# Calculated minimum direct gap, density and mean nearest-neighbour distance of crystals with the cubic perovskite structure

The values of minimum direct gap, density and mean nearest-neighbour distance in this table are calculated, not measured. They come from BLYP runs in SIESTA for 10 crystals with the cubic perovskite structure.

```
crystal  minimum direct gap (eV)  density (g/cm³)  mean nearest-neighbour distance (Å)
CaHfO3                       4.0            6.239                                2.241
NaTaO3                       3.0            6.511                                2.168
HfPbO3                       2.5            9.702                                2.275
PbZrO3                       2.5            7.556                                2.295
LiNbO3                       2.4            3.861                                2.161
CaTiO3                       2.3            3.750                                2.122
NaNbO3                       2.3            4.213                                2.172
TaAgO3                       2.2            8.559                                2.181
KNbO3                        2.1            4.448                                2.201
AgNbO3                       1.5            6.305                                2.183
```

The mean nearest-neighbour distance is largest for PbZrO3, with 2.295 Å. It is smallest for CaTiO3, with 2.122 Å. Sorting by density roughly sorts by mean nearest-neighbour distance in the same direction. The match is not exact.

Compare NaTaO3 with KNbO3. The density of NaTaO3 is higher, at 6.511 g/cm³ versus 4.448 g/cm³. Its mean nearest-neighbour distance, at 2.168 Å versus 2.201 Å, is smaller all the same. One more exception comes from TaAgO3 and CaHfO3. Although the density of TaAgO3 is higher at 8.559 g/cm³, compared with 6.239 g/cm³ for CaHfO3, the mean nearest-neighbour distance of TaAgO3 is smaller at 2.181 Å, compared with 2.241 Å for CaHfO3. LiNbO3 2.161 Å, NaNbO3 2.172 Å, KNbO3 2.201 Å: one element is replaced by the one below it in the same group. The mean nearest-neighbour distance goes up every time.